Here you find 15 films that contain niobium. For each of them, the mean nearest-neighbour distance and surface energy were calculated with MACE-MPA-0+D3(BJ) in MACE 0.3.16, and the table shows the results.

```
crystal           crystal structure    film  mean nearest-neighbour distance (Å)  surface energy (J/m²)
TaNbP2(010)                      Pc  14.1 Å                               2.4584                  2.834
NbP(110)                     I4_1md   5.9 Å                               2.4483                  2.675
NbN(110)                     I4_1md   4.1 Å                               2.1399                  3.229
LaNbO4(010)                    C2/c  11.4 Å                               1.9725                  1.165
Li2NbBiO6(11-20)                R-3  10.4 Å                               1.9664                  0.977
YNbO4(001)                     P2/c   7.9 Å                               1.9615                  1.121
Li2NbSbO6(11-20)                R-3  10.3 Å                               1.9366                  1.364
Li2TaNbO6(11-20)                R-3   7.7 Å                               1.9356                  1.387
MgTaNbO6(100)                P4_2nm   9.5 Å                               1.9345                  1.237
LiNbO3(0001)                    R-3   9.5 Å                               1.9333                  0.695
TaNbO5(010)                  P2_1/m   5.7 Å                               1.8884                  0.787
Nb2O5(100)                     C2/m   6.5 Å                               1.8883                  0.928
NbAlO4(010)                    Pnc2   6.9 Å                               1.8403                  1.899
NbVO5(010)                       Cm   5.5 Å                               1.7613                  0.620
NbSi2BiO8(100)                I-4m2  10.3 Å                               1.7356                  0.684
```

With 2.4584 Å, the mean nearest-neighbour distance of TaNbP2(010) is the largest in this table. The mean nearest-neighbour distance of NbSi2BiO8(100), 1.7356 Å, is the smallest. On the whole, the mean nearest-neighbour distance rises with the surface energy: where the surface energy is higher, the mean nearest-neighbour distance is mostly larger too. NbAlO4(010) and Li2NbBiO6(11-20) go against this tendency. The surface energy is 1.899 J/m² for NbAlO4(010) and 0.977 J/m² for Li2NbBiO6(11-20), so it is higher for NbAlO4(010), but the mean nearest-neighbour distance of NbAlO4(010) is smaller: 1.8403 Å compared with 1.9664 Å. Comparing Li2TaNbO6(11-20) with LaNbO4(010) gives another case of this kind. Of the two, Li2TaNbO6(11-20) has the higher surface energy (1.387 J/m², compared with 1.165 J/m²), yet its mean nearest-neighbour distance (1.9356 Å) is smaller than that of LaNbO4(010) (1.9725 Å).